### Worked example with crystals with the rock-salt structure that contain carbon and their density and mean nearest-neighbour distance

We calculated the density and mean nearest-neighbour distance for 10 crystals with the rock-salt structure that contain carbon and collected the results in the table below. The method was PET-OMat-S, and the program was UPET 0.3.1. We did not calculate the mean atomic mass. It came straight from the formula of each crystal.

```
crystal,density (g/cm³),mean nearest-neighbour distance (Å),mean atomic mass (u)
SiC,3.98,2.030,20.05
GeC,6.69,2.190,42.32
VC,5.80,2.080,31.48
LiC,1.64,2.126,9.48
NbC,7.62,2.252,52.46
ZrC,6.56,2.355,51.62
WC,15.45,2.191,97.93
TaC,14.28,2.239,96.48
SnC,7.91,2.394,65.36
CrC,6.31,2.035,32.00
```

Looking down the density column, we found the largest value for WC (15.45 g/cm³) and the smallest for LiC (1.64 g/cm³). The density and the mean atomic mass tended to move together. Crystals whose density was higher mostly had a mean atomic mass that was higher. The trend breaks for GeC and ZrC. Although the density of GeC is higher (6.69 g/cm³, compared with 6.56 g/cm³ for ZrC), the mean atomic mass of GeC is lower (42.32 u, compared with 51.62 u). We used a simple rule for density. It is the mean atomic mass divided by the volume per atom, and if the mass is in u and the volume in Å³, multiplying by 1.6605 converts the result to g/cm³. For the series SiC 3.98 g/cm³, GeC 6.69 g/cm³, SnC 7.91 g/cm³, we replaced one element by the next one down its group. The density went up at every step.